Calculated values of the density of states near the Fermi level, work function and mean nearest-neighbour distance are presented for 10 films with (010) faces. The calculations were carried out with VASP at the r2SCAN level.

```
crystal         crystal structure    film  DOS within 0.2 eV of the Fermi level (states/eV per atom)  work function (eV)  mean nearest-neighbour distance (Å)
NbW3(010)                    Cmmm   6.8 Å                                                        0.9               4.793                               2.7265
Ta2WMoSi8(010)               Cmm2   4.0 Å                                                        0.8               4.504                               2.4834
TiAl2(010)                   Pmmn   9.4 Å                                                        0.8               3.986                               2.7599
TiPtGe2(010)               Pmc2_1   6.4 Å                                                        0.5               4.796                               2.5053
ZrWSi2(010)                Pmc2_1  14.9 Å                                                        0.5               3.431                               2.4874
ZrHf2TiN4(010)               C2/m   7.9 Å                                                        0.5               3.368                               2.1059
ZrTiSi4(010)                  P-1  10.0 Å                                                        0.5               3.856                               2.4734
NiPdGe2(010)               Pmc2_1  12.0 Å                                                        0.5               4.252                               2.3998
CoNiSi2(010)               Pmc2_1  17.3 Å                                                        0.4               4.148                               2.2430
Ta2NbCN2(010)                Amm2  13.7 Å                                                        0.3               4.525                               2.0640
```

Across the table, the mean nearest-neighbour distance spans from 2.0640 Å in Ta2NbCN2(010) up to 2.7599 Å in TiAl2(010). In broad terms, the mean nearest-neighbour distance tends to be larger where the density of states near the Fermi level is higher. One exception is Ta2WMoSi8(010) relative to TiPtGe2(010). The density of states near the Fermi level is 0.8 states/eV per atom for Ta2WMoSi8(010) and 0.5 states/eV per atom for TiPtGe2(010), but the mean nearest-neighbour distance of Ta2WMoSi8(010), 2.4834 Å, is smaller than the 2.5053 Å of TiPtGe2(010).